## Computed net spin moments per atom for a set of crystals of four elements

Calculations with r2SCAN in VASP 6.6.1 give the net spin moments per atom of the 15 crystals of four elements listed below. Before these calculations, all structures were relaxed with a different method, PBE+U. No calculation enters the mean atomic mass, which is fixed by the formula of each crystal.

```
crystal      structure  mean atomic mass (u)  net moment per atom (μB)
NaMn2Si3O9         P-1                    24                      0.60
Rb2MnNi3F12       R-3m                    35                      0.50
CsTl2FeF5       P4/mbm                    77                      0.45
MnCrFeO4          Imma                    32                      0.43
Ca2CrWO6        P2_1/c                    41                      0.40
RbTa2MnO7       Pmc2_1                    56                      0.36
MgCoGe2O6         C2/c                    32                      0.30
Zn3CrTlO6          R3m                    50                      0.27
KNiAgO2           Cccm                    48                      0.00
Cd2FeAsO6       Cmc2_1                    45                      0.00
FeBiO2F2          C2/c                    56                      0.00
NiWPb2O6         Fm-3m                    75                      0.00
Li2Ni2Ge2O7       Ama2                    30                      0.00
Na3LiMnO3           Cc                    22                      0.00
CsNiGeO4          P6_3                    47                      0.00
```

Averaged over the 5 crystals that contain manganese, the net spin moment per atom is 0.38 μB. For the remaining crystals it is 0.14 μB. No clear connection between the net spin moment per atom and the mean atomic mass appears among these crystals.